We calculated the outward shift of the neighbours and defect formation energy of 9 point defects in crystals that contain silicon with SevenNet-l3i5, using SevenNet 0.13.0. The values are collected below.

| crystal | crystal structure | defect | mean outward shift of neighbours (Å) | defect formation energy (eV) |
|---|---|---|---|---|
| Si3Ge2 | R3m | Si-on-Ge antisite (next to 4 Ge), cell of 40 atoms | −0.054 | 0.00 |
| Si3Ge2C | P3m1 | Ge-on-Si antisite (next to 1 C), cell of 24 atoms | 0.057 | 0.40 |
| SiGe3Sn2 | P3m1 | Sn vacancy (site 2 of 2), cell of 23 atoms | −0.364 | 1.29 |
| Sc5Si3 | P6_3/mcm | Sc vacancy (8-fold site), cell of 31 atoms | −0.003 | 1.43 |
| Si | R-3 | Si vacancy (site 1 of 2), cell of 31 atoms | −0.380 | 1.48 |
| Ru4SiGe3 | R3 | Ru-on-Si antisite, cell of 32 atoms | 0.158 | 1.86 |
| Al2SiO5 | Pnma | Si-on-Al antisite (6-fold site), cell of 32 atoms | −0.079 | 3.44 |
| HfSiO4 | Cmmm | Si-on-Hf antisite, cell of 24 atoms | −0.181 | 3.51 |
| SiGe5N8 | I-4 | Ge vacancy (site 1 of 2), cell of 27 atoms | 0.064 | 8.14 |

No clear trend connects the defect formation energy with the outward shift of the neighbours here. Across the table the outward shift of the neighbours ranges from −0.380 Å for the Si vacancy in Si to 0.158 Å for the Ru-on-Si antisite in Ru4SiGe3. The defects are neutral, and their energies are for atoms exchanged with the pure elements.